A table of crystals that contain potassium with their volume per atom, minimum optical phonon frequency and density

For 7 crystals that contain potassium, the table gives the volume per atom, minimum optical phonon frequency and density. These are calculated values, obtained with SevenNet-l3i5 in SevenNet 0.13.0. Unlike the other columns, the mean atomic mass needs no calculation of this kind, since the formula alone fixes it.

| crystal | structure | volume per atom (Å³) | mean atomic mass (u) | min. optical phonon at Γ (cm⁻¹) | density (g/cm³) |
|---|---|---|---|---|---|
| KLaTi2O6 | I-42m | 12.15 | 37 | -128 | 5.053 |
| KLuIrO4 | I4mm | 13.28 | 67 | -114 | 8.399 |
| KLaZr2O6 | I-42m | 14.32 | 46 | -106 | 5.295 |
| KLaHf2O6 | I-42m | 13.83 | 63 | -90 | 7.577 |
| KNaMgF4 | I4mm | 14.37 | 23 | -66 | 2.680 |
| K2CuSbCl6 | Fm-3m | 27.62 | 48 | -54 | 2.863 |
| KMgH3 | cubic perovskite | 13.03 | 13 | 175 | 1.692 |

Of all the crystals in the table, KMgH3 has the highest minimum optical phonon frequency, 175 cm⁻¹, and KLaTi2O6 the lowest, -128 cm⁻¹. On the whole, the density is lower where the minimum optical phonon frequency is higher, although this is a tendency and not a strict rule.

KLaHf2O6 and KLaTi2O6 go against this. Although KLaHf2O6 has the higher minimum optical phonon frequency of the two (-90 cm⁻¹ and -128 cm⁻¹), its density of 7.577 g/cm³ is higher than the 5.053 g/cm³ of KLaTi2O6. Of the crystals in the table, 4 contain oxygen. Their mean minimum optical phonon frequency is -110 cm⁻¹, while that of the others is 18 cm⁻¹.

Newcomers sometimes take the negative values in a phonon table at face value. They are imaginary frequencies, and they tell us that the structure cannot be stable in this form.